The maximum atomic spin moment and density of states near the Fermi level of 12 films that contain iron were computed at the LDA level with SIESTA. The table below collects the results. Before these calculations, the structures had been relaxed with PBE.

```
crystal        crystal structure                     film  max. spin moment of an atom (μB)  DOS within 0.2 eV of the Fermi level (states/eV per atom)
Fe2O3(0001)                 R-3c                    8.9 Å                             3.449                                                        1.1
Fe2NiNO(110)                I4mm                    4.0 Å                             3.320                                                        0.9
FePd(11-20)                 R-3m                    9.5 Å                             3.141                                                        0.9
Fe3Co2Pt(110)             P4/mmm                    3.9 Å                             3.054                                                        1.0
FeCo(100)                   Cmmm                    9.9 Å                             3.028                                                        1.2
Fe2CoPt(010)                Immm                    4.3 Å                             3.001                                                        1.1
Fe2CoNi(010)                  Cm                    6.3 Å                             2.991                                                        1.1
FeNi(10-10)                 R-3m                    3.6 Å                             2.952                                                        1.2
FeNi3(111)            Cu3Au type                    4.1 Å                             2.925                                                        1.3
FeTe(10-10)            NiAs type                    3.6 Å                             2.449                                                        1.8
Ta9Fe2(111)                    –  10 Å, Fe at the surface                             1.335                                                        1.4
TiFe2Mo(110)              P4/mmm                    8.3 Å                             0.880                                                        1.2
```

Density of states near the Fermi level and maximum atomic spin moment tended to move in opposite directions: where the density of states near the Fermi level was higher, the maximum atomic spin moment was mostly smaller. One exception was Fe2O3(0001): its density of states near the Fermi level was higher than that of FePd(11-20) (1.1 states/eV per atom against 0.9 states/eV per atom), yet its maximum atomic spin moment was larger (3.449 μB against 3.141 μB). Fe2O3(0001) had the largest maximum atomic spin moment in the table (3.449 μB), and TiFe2Mo(110) had the smallest maximum atomic spin moment (0.880 μB).